Calculated mean nearest-neighbour distance, formation energy and density for crystals of space group P-6m2

This report covers 10 crystals of space group P-6m2. Their mean nearest-neighbour distance, formation energy and density were obtained from LDA calculations carried out with GPAW.

| crystal | mean nearest-neighbour distance (Å) | formation energy (eV/atom) | density (g/cm³) |
|---|---|---|---|
| ZrTiCl2F2 | 2.12 | -2.095 | 3.44 |
| ZrMoS4 | 2.46 | -1.224 | 4.66 |
| Y2MnNiO6 | 1.93 | -2.678 | 5.55 |
| Ti2NbSiC2 | 2.20 | -0.841 | 5.65 |
| Al2CuAg | 2.58 | -0.106 | 6.53 |
| ReMoS4 | 2.38 | -0.784 | 6.85 |
| NbBiSe4 | 2.72 | -0.363 | 7.37 |
| Ba2AgAuBi2 | 3.06 | -0.756 | 8.96 |
| WTeS | 2.54 | -0.504 | 9.42 |
| W2MoN3 | 2.14 | -0.619 | 14.28 |

Sorted from the highest density to the lowest density, the list starts with W2MoN3 at 14.28 g/cm³ and ends with ZrTiCl2F2 at 3.44 g/cm³. The formation energy and the density broadly move together here. Where the formation energy is higher, the density is mostly higher too. Compare Al2CuAg with Ba2AgAuBi2. Although Al2CuAg has a higher formation energy (-0.106 eV/atom versus -0.756 eV/atom), its density is lower (6.53 g/cm³ versus 8.96 g/cm³).